Films that contain germanium: computed minimum direct gap, mean nearest-neighbour distance and electron affinity

Below you find the minimum direct gap, mean nearest-neighbour distance and electron affinity for 12 films that contain germanium. The numbers are calculated values. We used PBE in the unnamed plane-wave code.

| crystal | crystal structure | film | minimum direct gap (eV) | mean nearest-neighbour distance (Å) | electron affinity (eV) |
|---|---|---|---|---|---|
| Si2GeC(100) | Pmn2_1 | 8.4 Å | 0.49 | 2.00 | 4.54 |
| Ga2SiGeO7(010) | Cm | 4.1 Å | 0.59 | 1.78 | 5.54 |
| GePb3C2(11-20) | P3m1 | 4.0 Å | 0.62 | 2.32 | 4.14 |
| Mg4SiGe(101) | P4/mmm | 3.6 Å | 0.66 | 2.72 | 2.93 |
| Si3Ge4SnPbC(010) | Cm | 3.9 Å | 0.68 | 2.24 | 4.27 |
| GeTe(11-20) | R3m | 10.6 Å | 0.69 | 2.73 | 4.20 |
| ZnGeN2(11-20) | R3m | 6.4 Å | 0.74 | 1.86 | 4.88 |
| Ge2SnTe2S(010) | Cm | 6.3 Å | 0.82 | 2.63 | 4.20 |
| Ag4GeCS6(010) | Cm | 11.8 Å | 0.87 | 2.14 | 4.74 |
| HfGeO4(100) | Cmmm | 16.5 Å | 0.94 | 1.93 | 6.78 |
| MgGeO3(001) | C2/m | 17.2 Å | 1.43 | 1.81 | 4.83 |
| K2Au2GeSe4(010) | Fddd | 14.0 Å | 1.49 | 2.63 | 3.73 |

The largest mean nearest-neighbour distance belongs to GeTe(11-20) (2.73 Å). The smallest mean nearest-neighbour distance belongs to Ga2SiGeO7(010) (1.78 Å). Compare the electron affinity with the mean nearest-neighbour distance. On the whole, a larger electron affinity comes with a smaller mean nearest-neighbour distance. GeTe(11-20) and K2Au2GeSe4(010) break the pattern. GeTe(11-20) has the larger electron affinity, at 4.20 eV against 3.73 eV. Its mean nearest-neighbour distance, 2.73 Å, is larger than the 2.63 Å of K2Au2GeSe4(010). Compare HfGeO4(100) with MgGeO3(001) as well. For HfGeO4(100), the electron affinity is larger: 6.78 eV against 4.83 eV. The mean nearest-neighbour distance of HfGeO4(100) is larger all the same, with 1.93 Å against 1.81 Å. A similar electron affinity does not mean a similar mean nearest-neighbour distance. Si3Ge4SnPbC(010) and GeTe(11-20) show this: 4.27 eV and 4.20 eV for the electron affinity, but 2.24 Å and 2.73 Å for the mean nearest-neighbour distance.